**Transverse speed of sound, Poisson's ratio and density of crystals that contain palladium**

This table gathers calculated transverse speed of sound, Poisson's ratio and density for 11 crystals that contain palladium. The calculations were done in UPET with PET-MAD-S 1.6. The column with the mean atomic mass needs no calculation, since the formula fixes it.

| crystal | structure | transverse speed of sound (km/s) | mean atomic mass (u) | Poisson's ratio | density (g/cm³) |
|---|---|---|---|---|---|
| Al2Pd | antifluorite | 2.4 | 53.5 | 0.381 | 5.1 |
| Cu3Ag2PdSn2 | Pm | 1.7 | 93.8 | 0.378 | 9.8 |
| MgPd | R-3m | 1.9 | 65.4 | 0.374 | 6.7 |
| AgPd3 | Cu3Au type | 1.9 | 106.8 | 0.366 | 11.4 |
| Ag3Pd | Cu3Au type | 1.7 | 107.5 | 0.360 | 10.7 |
| AgPd | P4/mmm | 1.9 | 107.1 | 0.351 | 11.1 |
| YPdGe | half-Heusler | 2.1 | 89.3 | 0.351 | 6.8 |
| CaPd2 | cubic Laves | 2.2 | 84.3 | 0.347 | 7.4 |
| Cs2PdPt2S4 | C2/m | 1.3 | 99.0 | 0.320 | 6.0 |
| Al3GaPd4 | R3 | 2.8 | 72.0 | 0.305 | 8.3 |
| Li3AgPd2H4 | Amm2 | 2.1 | 34.6 | 0.298 | 5.6 |

The Poisson's ratio spans from 0.298 for Li3AgPd2H4 to 0.381 for Al2Pd. Knowing the transverse speed of sound of a crystal here tells us little about its Poisson's ratio.